## Calculated defect formation energy and maximum shift of a host atom: point defects in crystals that contain aluminium

For each of 14 point defects in crystals that contain aluminium, the table gives defect formation energy and maximum shift of a host atom. These are MACE-MPA-0 results obtained with MACE 0.3.16.

\begin{tabular}{lrrrr}
\hline
crystal & crystal structure & defect & defect formation energy (eV) & max. shift of a host atom (Å) \\
\hline
Zn2Al3InO8 & Cm & Al vacancy (site 1 of 3), cell of 27 atoms & 11.170 & 0.387 \\
Al2SiO5 & P-1 & O vacancy (site 5 of 10), cell of 31 atoms & 7.401 & 0.183 \\
Al4SnO8 & C2/m & O vacancy (next to 3 Al), cell of 25 atoms & 6.925 & 0.188 \\
AlBN2 & P3m1 & Al vacancy, −1\% biaxial strain in the (0001) plane, cell of 35 atoms & 4.455 & 0.162 \\
AlGa4As4P & R3m & As vacancy (site 1 of 4), cell of 29 atoms & 3.142 & 0.471 \\
AlGa4As5 & Cm & As interstitial, cell of 31 atoms & 2.791 & 1.240 \\
AlGaPN & R3m & Al-on-P antisite, cell of 28 atoms & 1.800 & 0.759 \\
Al2NiRu & P4/mmm & Al-on-Ru antisite, cell of 32 atoms & 1.562 & 0.121 \\
Al3InSb4 & P-43m & In vacancy, cell of 31 atoms & 1.407 & 0.328 \\
Al2InAsP2 & Imm2 & As-on-In antisite, cell of 30 atoms & 1.359 & 0.106 \\
TaAl & P4/mmm & Al-on-Ta antisite, cell of 32 atoms & 0.437 & 0.068 \\
AlGaIn2S6 & R3 & Ga-on-In antisite (site 2 of 2), cell of 30 atoms & 0.124 & 0.124 \\
AlGaCu2O4 & P-3m1 & Ga-on-Cu antisite, cell of 32 atoms & 0.031 & 0.082 \\
Al3As2P & C222 & Li interstitial, cell of 25 atoms & -0.222 & 0.071 \\
\hline
\end{tabular}

Crystals with a larger maximum shift of a host atom mostly have a higher defect formation energy as well. The tendency does not hold for the Al-on-P antisite in AlGaPN and the O vacancy in Al2SiO5. Although the maximum shift of a host atom of the Al-on-P antisite in AlGaPN (0.759 Å) is larger than that of the O vacancy in Al2SiO5 (0.183 Å), its defect formation energy (1.800 eV) is lower than that of the O vacancy in Al2SiO5 (7.401 eV). The defect formation energy of the Al vacancy in Zn2Al3InO8, 11.170 eV, is the highest in the table. That of the Li interstitial in Al3As2P, -0.222 eV, is the lowest. All defects are neutral, and their energies are for atom exchange with the pure elements.